For 16 crystals that contain silicon, the transverse speed of sound, estimated Vickers hardness and volume per atom were calculated with PET-OMat-S using UPET 0.3.1, and the results are given in the following table.

```
crystal     structure  transverse speed of sound (km/s)  estimated Vickers hardness (GPa)  volume per atom (Å³)
SiSn             P2_1                              2.25                               3.8                 24.34
Si2Ge7Sn3          Cm                              2.64                               5.1                 26.17
Si4GeSn3           P2                              2.84                               5.2                 26.19
Si2Ge7Sn         Imm2                              2.97                               6.2                 24.25
Si5Ge4Sn3        P31m                              2.99                               5.8                 25.29
Si7Ge4Sn3          Cm                              3.18                               6.3                 24.28
Si5Ge6Sn           Pm                              3.33                               7.0                 23.11
Si2Ge2SnC        Imm2                              3.42                               8.3                 19.65
Si3GeC2        P6_3mc                              3.93                               8.8                 13.16
Si5Ge3SnC3         Cm                              3.99                              10.4                 16.39
Si7Sn              Pm                              4.11                               7.6                 22.06
SiGe5C4            Cm                              4.49                              16.4                 13.53
Si3GeC2            Cc                              5.51                              17.1                 13.43
Si5SnC6          P31m                              6.27                              24.0                 11.33
Si4GeC5           R3m                              6.79                              26.2                 10.81
Si6GeC7         I-4m2                              6.99                              26.6                 10.71
```

No crystal in the table exceeded Si6GeC7 in estimated Vickers hardness (26.6 GPa), and none fell below SiSn (3.8 GPa). A higher transverse speed of sound was usually found in the crystals whose estimated Vickers hardness was higher. One exception was Si3GeC2 (P6_3mc), whose estimated Vickers hardness of 8.8 GPa was higher than the 7.6 GPa of Si7Sn, while its transverse speed of sound, 3.93 km/s, was lower than that of Si7Sn, 4.11 km/s. Splitting the table gave a mean estimated Vickers hardness of 17.2 GPa for the 8 crystals that contain carbon and of 5.9 GPa for the others.